The table below gives the lattice parameter c, formation energy and Grüneisen parameter of 9 crystals of space group R-3m that contain boron. All values were calculated with PBEsol in VASP.

| crystal | c (Å) | formation energy (eV/atom) | Grüneisen parameter at 300 K |
|---|---|---|---|
| ZrHf2B6 | 10.4116 | −1.091 | 1.35 |
| Zr2TiB6 | 10.2672 | −1.057 | 1.32 |
| Zr2NbB6 | 10.2963 | −0.988 | 1.43 |
| Zr2TaB6 | 10.2889 | −0.970 | 1.46 |
| Zr2VB6 | 10.1618 | −0.900 | 1.43 |
| TiTa2B6 | 9.7352 | −0.880 | 1.55 |
| TaNb2B6 | 9.8717 | −0.765 | 1.76 |
| TiMo2B6 | 9.6477 | −0.631 | 1.56 |
| TaMo2B6 | 9.8040 | −0.474 | 1.85 |

The Grüneisen parameter ranges from 1.32 for Zr2TiB6 to 1.85 for TaMo2B6. On the whole, a higher formation energy goes together with a larger Grüneisen parameter in this table. Compare Zr2TiB6 with ZrHf2B6. The formation energy of Zr2TiB6 is higher (−1.057 eV/atom against −1.091 eV/atom), while its Grüneisen parameter is smaller (1.32 against 1.35), contrary to the tendency. If we separate the 5 crystals that contain zirconium from the rest, their mean Grüneisen parameter is 1.40, against 1.68 for the rest.